### Calculated density, minimum direct gap and volume per atom of crystals that contain zinc

Using VASP at the r2SCAN+D3(BJ) level, the density, minimum direct gap and volume per atom were obtained for 10 crystals that contain zinc. They are listed below. The mean atomic mass needs no calculation beyond the formula itself.

| crystal | structure | density (g/cm³) | mean atomic mass (u) | minimum direct gap (eV) | volume per atom (Å³) |
|---|---|---|---|---|---|
| Zn2SeO | P-4m2 | 5.78 | 56.43 | 1.04 | 16.2 |
| K2ZnSiH8 | P3m1 | 1.45 | 14.98 | 2.77 | 17.1 |
| ZnIn2S4 | R3m | 4.43 | 60.47 | 0.62 | 22.7 |
| ZnGeCl6 | C2 | 3.18 | 43.84 | 2.95 | 22.9 |
| Zn2PBr | P3m1 | 4.30 | 60.41 | 0.24 | 23.3 |
| ZnBr2 | R-3m | 5.00 | 75.06 | 3.84 | 24.9 |
| ZnHgSe2 | P-4m2 | 6.89 | 105.98 | 0.39 | 25.5 |
| ZnHgSe2 | R3m | 6.88 | 105.98 | 0.25 | 25.6 |
| MgZnTe2 | P3m1 | 4.68 | 86.22 | 1.89 | 30.6 |
| ZnSnTeSe | P-6m2 | 4.72 | 97.67 | 0.73 | 34.3 |

There is a general tendency for the density to increase with the mean atomic mass. Compare MgZnTe2 with Zn2SeO: the mean atomic mass is 86.22 u and 56.43 u respectively, so MgZnTe2 has the higher mean atomic mass, yet its density is lower (4.68 g/cm³ against 5.78 g/cm³). Although the atoms of MgZnTe2 are heavier, it is the less dense of the two because they take up more room: 30.6 Å³ per atom against 16.2 Å³ for Zn2SeO. At 6.89 g/cm³, the density of ZnHgSe2 (P-4m2) is the highest in the table. That of K2ZnSiH8, 1.45 g/cm³, is the lowest.